# Calculated density of states near the Fermi level, lattice parameter a and minimum optical phonon frequency for crystals of space group P6/mmm

I ran LDA calculations in the unnamed code on 11 crystals of space group P6/mmm to get their density of states near the Fermi level, lattice parameter a and minimum optical phonon frequency. The table gives the results.

```
crystal,DOS within 0.2 eV of the Fermi level (states/eV per atom),a (Å),min. optical phonon at Γ (cm⁻¹)
WSi2,0.43,4.2764,-128.81
KAu5,0.20,5.5987,62.96
RbAu5,0.21,5.6863,59.76
ThAu2,0.61,4.7117,67.67
Mn3Ge2Pb,0.57,5.2516,80.26
SrAu5,0.37,5.5348,43.76
Mn3Ge2Sn,0.64,5.1657,100.62
BaAu5,0.44,5.6758,51.60
ThNi2,1.07,4.0168,92.10
ThCu2,0.70,4.2879,129.55
Ti,0.97,4.4511,136.51
```

Crystals with a higher density of states near the Fermi level mostly have a higher minimum optical phonon frequency as well, though not without exceptions. WSi2 does not fit this: its density of states near the Fermi level is higher than that of KAu5 (0.43 states/eV per atom against 0.20 states/eV per atom), yet its minimum optical phonon frequency is lower (-128.81 cm⁻¹ against 62.96 cm⁻¹). ThNi2 and ThCu2 are another exception: ThNi2 has the higher density of states near the Fermi level (1.07 states/eV per atom against 0.70 states/eV per atom), yet its minimum optical phonon frequency is lower (92.10 cm⁻¹ against 129.55 cm⁻¹). The 5 crystals that contain gold have a mean density of states near the Fermi level of 0.37 states/eV per atom, the others one of 0.73 states/eV per atom. I list imaginary phonon frequencies as negative numbers in the table. Where one appears, the structure is not stable in the form given here.